# Computed maximum shift of a host atom and gap between filled and empty levels for point defects in crystals that contain cadmium

The table below lists the maximum shift of a host atom and gap between filled and empty levels of 9 point defects in crystals that contain cadmium, calculated at the PBE level with VASP.

| crystal | crystal structure | defect | max. shift of a host atom (Å) | gap between filled and empty levels (eV) |
|---|---|---|---|---|
| Cd4Hg2TeS5 | Cm | S vacancy (site 3 of 5), cell of 23 atoms | 1.64 | 0.55 |
| CdSe | wurtzite | Se vacancy, cell of 35 atoms | 1.05 | 1.10 |
| Cd8Te6SeS | Pmm2 | Te vacancy (site 3 of 3), cell of 31 atoms | 0.89 | 0.95 |
| HfCdO3 | R32 | O vacancy (2-fold site), cell of 29 atoms | 0.62 | 1.01 |
| MgZn3Cd2O6 | P3m1 | O vacancy (site 2 of 6), cell of 35 atoms | 0.48 | 0.68 |
| MgCd5Se3S3 | P3m1 | Se-on-Cd antisite (site 4 of 5), cell of 36 atoms | 0.23 | 0.44 |
| MgZnCd2Te4 | I-4 | Mg vacancy, cell of 31 atoms | 0.19 | 0.00 |
| CdNiO2 | R-3m | Cd vacancy, cell of 31 atoms | 0.17 | 0.00 |
| CdSnF6 | R-3 | Cu interstitial, cell of 33 atoms | 0.14 | 0.00 |

The 3 crystals that contain selenium have a mean gap between filled and empty levels of 0.83 eV, while the remaining ones average 0.37 eV. The gap between filled and empty levels and the maximum shift of a host atom tend to increase together, so that crystals whose gap between filled and empty levels is larger mostly show a larger maximum shift of a host atom. This trend does not hold for every pair, however. Of the O vacancy in HfCdO3 and the S vacancy in Cd4Hg2TeS5, the O vacancy in HfCdO3 has the larger gap between filled and empty levels (1.01 eV against 0.55 eV), yet its maximum shift of a host atom (0.62 Å) is smaller than that of the S vacancy in Cd4Hg2TeS5 (1.64 Å).